For 6 crystals with the rutile structure that contain fluorine I calculated the band gaps with PBE, using Quantum ESPRESSO 7.5, and collected the results below. Structures: relaxed earlier with PBEsol, then used as they were. The mean atomic mass is simply taken from each formula and isn't part of the calculated results.

| crystal | mean atomic mass (u) | band gap (eV) |
|---|---|---|
| ZnF2 | 34 | 3.78 |
| MnF2 | 31 | 2.36 |
| MgF2 | 21 | 7.09 |
| PdF2 | 48 | 0.00 |
| FeF2 | 31 | 0.51 |
| BeF2 | 16 | 9.14 |

The band gap runs from 0.00 eV for PdF2 up to 9.14 eV for BeF2. Crystals with a higher mean atomic mass mostly have a smaller band gap, though not in every case. ZnF2 and FeF2 go against this. ZnF2 has the higher mean atomic mass of the two (34 u against 31 u), yet its band gap is larger: 3.78 eV against 0.51 eV.